This table lists 13 crystals of space group R-3m. For each one it gives the c-axis product of resistivity and mean free path and mean nearest-neighbour distance. All values were calculated with PBEsol in VASP.

```json
[
  {"crystal": "Mg2Ni3P", "c-axis product of resistivity and mean free path (×10⁻¹⁶ Ω m²)": 6.0, "mean nearest-neighbour distance (Å)": 2.41},
  {"crystal": "AlCo", "c-axis product of resistivity and mean free path (×10⁻¹⁶ Ω m²)": 5.4, "mean nearest-neighbour distance (Å)": 2.47},
  {"crystal": "RuMo", "c-axis product of resistivity and mean free path (×10⁻¹⁶ Ω m²)": 6.1, "mean nearest-neighbour distance (Å)": 2.73},
  {"crystal": "GaInP2", "c-axis product of resistivity and mean free path (×10⁻¹⁶ Ω m²)": 8.9, "mean nearest-neighbour distance (Å)": 2.60},
  {"crystal": "CaGe2", "c-axis product of resistivity and mean free path (×10⁻¹⁶ Ω m²)": 40.2, "mean nearest-neighbour distance (Å)": 2.71},
  {"crystal": "InHg", "c-axis product of resistivity and mean free path (×10⁻¹⁶ Ω m²)": 7.8, "mean nearest-neighbour distance (Å)": 3.03},
  {"crystal": "TiNbSi2", "c-axis product of resistivity and mean free path (×10⁻¹⁶ Ω m²)": 18.1, "mean nearest-neighbour distance (Å)": 2.52},
  {"crystal": "ScVN2", "c-axis product of resistivity and mean free path (×10⁻¹⁶ Ω m²)": 16.9, "mean nearest-neighbour distance (Å)": 2.10},
  {"crystal": "ReB2", "c-axis product of resistivity and mean free path (×10⁻¹⁶ Ω m²)": 12.7, "mean nearest-neighbour distance (Å)": 1.91},
  {"crystal": "TaMo3", "c-axis product of resistivity and mean free path (×10⁻¹⁶ Ω m²)": 7.6, "mean nearest-neighbour distance (Å)": 2.74},
  {"crystal": "GaHgTe2", "c-axis product of resistivity and mean free path (×10⁻¹⁶ Ω m²)": 20.0, "mean nearest-neighbour distance (Å)": 2.91},
  {"crystal": "InTl", "c-axis product of resistivity and mean free path (×10⁻¹⁶ Ω m²)": 8.5, "mean nearest-neighbour distance (Å)": 3.37},
  {"crystal": "Al3Co2", "c-axis product of resistivity and mean free path (×10⁻¹⁶ Ω m²)": 6.8, "mean nearest-neighbour distance (Å)": 2.44}
]
```

What about the mean nearest-neighbour distance and the c-axis product of resistivity and mean free path? In this table I don't see a clear link between them. The mean nearest-neighbour distance of RuMo is 2.73 Å. For CaGe2 it's 2.71 Å. Almost the same. But the c-axis product of resistivity and mean free path is 6.1 ×10⁻¹⁶ Ω m² for one and 40.2 ×10⁻¹⁶ Ω m² for the other. The c-axis product of resistivity and mean free path runs from 5.4 ×10⁻¹⁶ Ω m² for AlCo up to 40.2 ×10⁻¹⁶ Ω m² for CaGe2.